Crystals that contain palladium compared by density and mean nearest-neighbour distance

The table lists the density and mean nearest-neighbour distance of 20 crystals that contain palladium, calculated with PBEsol in VASP. The mean atomic mass is obtained from the formula alone and is not an outcome of the calculations.

| crystal | structure | density (g/cm³) | mean nearest-neighbour distance (Å) | mean atomic mass (u) |
|---|---|---|---|---|
| La3Pd2 | R-3 | 7.820 | 2.9591 | 126 |
| Pd4Se5S3 | R3 | 6.887 | 2.3625 | 76 |
| PdWS4 | Imma | 6.018 | 2.3802 | 70 |
| Cd3PdN | Pm-3m | 8.654 | 2.4065 | 92 |
| Pd3PtIr2Ge3 | Pm | 13.846 | 2.4737 | 124 |
| LiPdPt3 | P2_1/m | 16.235 | 2.6779 | 140 |
| Pd2SiO4 | spinel | 6.662 | 1.8209 | 44 |
| NaScPd6O8 | Pm-3 | 7.548 | 2.0710 | 52 |
| Co3PdPt2O6 | C2/m | 10.561 | 1.9099 | 64 |
| YbPdPt4 | Cmmm | 16.790 | 2.7019 | 177 |
| Zr3Cu2Pd2Si2 | Amm2 | 7.844 | 2.5202 | 74 |
| PdPt3Si4 | Amm2 | 11.711 | 2.4308 | 100 |
| AuPd | R-3m | 16.017 | 2.8070 | 152 |
| PdS | P4_2/m | 6.822 | 2.3146 | 69 |
| AgAuPdSn | P3m1 | 10.852 | 2.7068 | 132 |
| Co2Pd5Pt | P4/mmm | 12.770 | 2.6862 | 106 |
| MnCoPd6 | P4/mmm | 11.137 | 2.6893 | 94 |
| PdGe2 | I4/mcm | 8.450 | 2.6066 | 84 |
| PdBi | Cmc2_1 | 12.544 | 2.8503 | 158 |
| PdPt4 | C2/m | 19.765 | 2.7434 | 177 |

Sorted by mean atomic mass, the crystals fall roughly into the same order by mean nearest-neighbour distance. A higher mean atomic mass usually comes with a larger mean nearest-neighbour distance. Compare YbPdPt4 (mean atomic mass 177 u, mean nearest-neighbour distance 2.7019 Å) with La3Pd2 (mean atomic mass 126 u, mean nearest-neighbour distance 2.9591 Å). The mean atomic mass is higher for YbPdPt4, but the mean nearest-neighbour distance is smaller, contrary to the tendency. La3Pd2 has the largest mean nearest-neighbour distance in the table (2.9591 Å). The smallest mean nearest-neighbour distance is found for Pd2SiO4 (1.8209 Å).

Calculations of this kind do not show whether all of these crystals can be made. Some of them exist only on paper.